## Minimum optical phonon frequency, lattice parameter a and elastic constant C12 for a set of crystals with the half-Heusler structure

This table contains 9 crystals with the half-Heusler structure and their minimum optical phonon frequency, lattice parameter a and elastic constant C12, each calculated with PBE in SIESTA.

```
crystal  min. optical phonon at Γ (cm⁻¹)   a (Å)  C12 (GPa)
HfPtGe                            166.96  6.1878     130.64
TiPtGe                            198.95  6.0036     130.60
ZnAlCo                            225.10  5.6269      90.31
ZnAlAu                            159.86  6.0782      86.65
NbCoPb                            175.32  6.0751      85.83
HfAgSn                             93.59  6.7085      82.36
MnHgSi                            157.61  6.2514      80.47
MgAuSn                            132.42  6.5221      52.77
NaInO                              26.55  6.1552      16.42
```

The highest minimum optical phonon frequency in the table belongs to ZnAlCo, at 225.10 cm⁻¹. The lowest minimum optical phonon frequency belongs to NaInO, at 26.55 cm⁻¹. Where the lattice parameter a is larger, the minimum optical phonon frequency is usually lower. The tendency does not hold for MnHgSi and NaInO. The lattice parameter a of MnHgSi is larger, 6.2514 Å against 6.1552 Å, but its minimum optical phonon frequency, 157.61 cm⁻¹, is higher than that of NaInO, 26.55 cm⁻¹. Although HfPtGe and NaInO differ little in lattice parameter a, with 6.1878 Å and 6.1552 Å, the minimum optical phonon frequency is 166.96 cm⁻¹ for HfPtGe and 26.55 cm⁻¹ for NaInO.